Mean nearest-neighbour distance and density computed for a set of crystals that contain nitrogen

This table holds the mean nearest-neighbour distance and density for 15 crystals that contain nitrogen. None of it is measured: the numbers were computed with PBEsol, using Quantum ESPRESSO 7.5. Keep in mind that the mean atomic mass is fixed by the formula and is not an output of the calculations.

```
crystal     structure  mean nearest-neighbour distance (Å)  mean atomic mass (u)  density (g/cm³)
B7Sb2N5         I-4m2                               1.7224                    28             5.02
ZrSi2N4        spinel                               1.9426                    29             4.84
AgNO3             R3c                               1.4914                    34             4.44
YTi3N4          Pm-3m                               2.1938                    36             5.67
AlBSbN            R3m                               1.8421                    43             5.00
SrNbNO2          P4mm                               2.0546                    45             5.55
Nb3VN4          P-6m2                               2.1464                    48             8.06
ScGa2In3N6         Cm                               2.0193                    51             6.15
Zr2HfNbN4         R3m                               2.2338                    64             9.33
InN          wurtzite                               2.1525                    64             6.95
Ba2VBiN4         P4mm                               2.2070                    74             6.91
TaNbN2          P-3m1                               2.1893                    75            12.02
TiW2CN2         P-6m2                               2.1549                    76            12.70
Zr2Ta2PC2N     P4/mmm                               2.2412                    77             9.94
TaVN           P4/nmm                               2.1030                    82            12.00
```

The highest density belongs to TiW2CN2, with 12.70 g/cm³, and the lowest density to AgNO3, with 4.44 g/cm³. On the whole, the mean atomic mass goes up as the density goes up. Expect some exceptions.

An exception to watch for is B7Sb2N5. Its density of 5.02 g/cm³ is above the 4.44 g/cm³ of AgNO3, and still its mean atomic mass (28 u) is lower than that of AgNO3 (34 u). The volume per atom of AgNO3 is 12.7 Å³, against 9.2 Å³ for B7Sb2N5. That is why AgNO3 is the less dense of the two even though its atoms are heavier, as density is mean atomic mass divided by volume per atom. Split the table in two: the 3 crystals that contain tantalum average 11.32 g/cm³ in density, and the rest average 6.72 g/cm³.